For 7 crystals of space group Pm that contain fluorine, we calculated the band gaps with r2SCAN, using VASP, and gathered the results in the table. The atomic positions and cell shapes come from an earlier relaxation with PBE. The mean atomic mass is simply worked out from the formula, not calculated like the other properties.

```
crystal      band gap (eV)  mean atomic mass (u)
RbK3Cl2F2             5.62                 38.96
Rb3KCl2F2             5.28                 50.55
La2Y2N3F3             2.28                 55.46
LaLuY2N3F3            1.90                 59.07
MgPdPt2N3F3           0.00                 61.99
Lu2Y2N3F3             2.42                 62.68
MgPt3N3F3             0.00                 70.86
```

Look down the table and a trend appears: crystals whose band gap is larger usually have a mean atomic mass that is lower. Not every crystal fits. Lu2Y2N3F3 has a band gap of 2.42 eV and LaLuY2N3F3 one of 1.90 eV, so the band gap of Lu2Y2N3F3 is larger. Yet the mean atomic mass of Lu2Y2N3F3 is higher: 62.68 u against 59.07 u.